## Calculated maximum atomic spin moment and maximum gap near the Fermi level: point defects in crystals that contain silicon

This table gives calculated values of the maximum atomic spin moment and maximum gap near the Fermi level for 9 point defects in crystals that contain silicon. All values come from LDA calculations run in VASP 6.6.1. Before these calculations, the structures had been relaxed with another method, r2SCAN.

| crystal | crystal structure | defect | max. spin moment of an atom (μB) | max. gap near the Fermi level (eV) |
|---|---|---|---|---|
| Si3N4 | P6_3/m | Nb-doped, cell of 42 atoms | 0.6 | 2.258 |
| ZnSiO3 | R-3 | Au-doped, cell of 40 atoms | 0.5 | 1.887 |
| Si3Ge3N8 | Cc | N vacancy (site 6 of 8), cell of 27 atoms | 0.2 | 1.785 |
| Zr3Si3N8 | R3 | C-doped, cell of 28 atoms | 0.2 | 1.653 |
| MgSiO3 | Cmcm | 25% Bi | 0.4 | 3.503 |
| HfSiO4 | I4_1/amd | V-doped, cell of 48 atoms | 0.8 | 3.076 |
| SiO2 | P3_221 | H-doped, cell of 27 atoms | 0.3 | 3.059 |
| MgCdSiSnO6 | R3 | Cd-on-Sn antisite, cell of 70 atoms | 0.2 | 2.113 |
| BeSiAs2 | I-42d | As vacancy, cell of 31 atoms | 0.1 | 0.380 |

Of all crystals in the table, V-doped HfSiO4 has the largest maximum atomic spin moment (0.8 μB), and the As vacancy in BeSiAs2 has the smallest maximum atomic spin moment (0.1 μB). The maximum gap near the Fermi level and the maximum atomic spin moment tend to move together in this table, although not every pair of crystals follows the pattern. One exception is MgSiO3 with 25% Bi, whose maximum gap near the Fermi level of 3.503 eV is larger than the 2.258 eV of Nb-doped Si3N4, whilst its maximum atomic spin moment, 0.4 μB, is smaller than 0.6 μB. A further exception appears when H-doped SiO2 is compared with Au-doped ZnSiO3. The maximum gap near the Fermi level of H-doped SiO2 is larger, at 3.059 eV versus 1.887 eV, while the maximum atomic spin moment of H-doped SiO2 is smaller, at 0.3 μB versus 0.5 μB.